For 12 point defects in crystals that contain silicon I give here the maximum shift of a host atom, gap between filled and empty levels and outward shift of the neighbours. The values come from my own calculations with PBE, run in VASP.

| crystal | crystal structure | defect | max. shift of a host atom (Å) | gap between filled and empty levels (eV) | mean outward shift of neighbours (Å) |
|---|---|---|---|---|---|
| Si4SnC5 | Imm2 | Si-on-C antisite (next to 3 Si), cell of 30 atoms | 0.270 | 0.51 | 0.26 |
| SiC2 | P3m1 | C vacancy (site 1 of 4), −1.2% biaxial strain in the (0001) plane, cell of 23 atoms | 0.333 | 0.24 | 0.21 |
| SiC4 | R3m | C vacancy (site 1 of 8), cell of 39 atoms | 0.243 | 0.00 | 0.18 |
| MgZnSiO4 | Imma | Si-on-Zn antisite, cell of 28 atoms | 2.203 | 1.66 | 0.15 |
| Si3GeSn2N8 | C2 | Ge-on-Si antisite (site 1 of 2), cell of 28 atoms | 0.110 | 1.63 | 0.10 |
| SiGeO4 | Cmmm | Ge vacancy, cell of 23 atoms | 0.137 | 0.00 | 0.08 |
| SiC | P3m1 | C vacancy (site 5 of 5), cell of 39 atoms | 0.050 | 0.22 | 0.03 |
| Si2GeN4 | Imma | N vacancy (next to 2 Ge and 2 Si), cell of 27 atoms | 0.150 | 0.00 | 0.00 |
| Si3N4 | P31c | N vacancy (site 1 of 4), cell of 27 atoms | 0.194 | 0.42 | −0.05 |
| MgSiO3 | C2/m | O vacancy (next to 1 Si), cell of 29 atoms | 0.156 | 3.22 | −0.15 |
| HfSiO4 | I-4m2 | Si-on-Hf antisite, +1% biaxial strain in the (001) plane, cell of 24 atoms | 0.266 | 4.53 | −0.27 |
| Si5Sn | P2/m | Sn vacancy, cell of 23 atoms | 1.296 | 0.00 | −0.54 |

No crystal here exceeds the maximum shift of a host atom of the Si-on-Zn antisite in MgZnSiO4, which is 2.203 Å, and none falls below that of the C vacancy in SiC, which is 0.050 Å. In this table the gap between filled and empty levels and the maximum shift of a host atom show no clear relation.